**Point defects in crystals that contain nitrogen: calculated defect formation energy, maximum gap near the Fermi level and maximum atomic spin moment**

For 6 point defects in crystals that contain nitrogen, the defect formation energy, maximum gap near the Fermi level and maximum atomic spin moment given below were computed with VASP at the PBEsol level.

```
crystal   crystal structure                                      defect  defect formation energy (eV)  max. gap near the Fermi level (eV)  max. spin moment of an atom (μB)
Si3N4                 I-43d            N interstitial, cell of 57 atoms                           4.5                               2.421                               0.3
Ge2SiN4                  Cc  Ge vacancy (site 2 of 2), cell of 27 atoms                           8.3                               1.865                               0.5
CsCN                   Amm2           C-on-N antisite, cell of 36 atoms                           4.9                               2.983                               0.3
BN                        –          B vacancy, sheet, cell of 31 atoms                           7.5                               2.977                               0.5
ScAlB2N4                 Pm                Al vacancy, cell of 31 atoms                           6.3                               1.553                               0.2
BeSiN2                I-42d            N interstitial, cell of 33 atoms                           5.7                               0.865                               0.5
```

Of all entries, the C-on-N antisite in CsCN shows the largest maximum gap near the Fermi level, 2.983 eV, whereas the maximum gap near the Fermi level of the N interstitial in BeSiN2, 0.865 eV, is the smallest. A comparison of the maximum gap near the Fermi level with the defect formation energy yields no discernible pattern across this set.

All defects are neutral, and their energies refer to the exchange of atoms with the pure elements.